**A table of mean nearest-neighbour distance and density for crystals of space group P2/m**

We calculated the mean nearest-neighbour distance and density of 8 crystals of space group P2/m using r2SCAN as implemented in VASP 6.6.1. The table below collects the values.

```
crystal    mean nearest-neighbour distance (Å)  density (g/cm³)
HfSi2SnO8                                 1.84            6.676
Ta2Pd5Ir5                                 2.73           17.186
Si3Ge                                     2.36            3.148
LaScAg2O4                                 2.10            5.843
Al7Co5Pt2                                 2.47            8.448
LiMgGa2                                   2.77            4.201
Hf3Ti5N8                                  2.15            8.903
Zr3Hf5N8                                  2.25           11.331
```

Among these crystals, LiMgGa2 had the largest mean nearest-neighbour distance, at 2.77 Å, and HfSi2SnO8 the smallest, at 1.84 Å. No clear link between the mean nearest-neighbour distance and the density emerged from these values.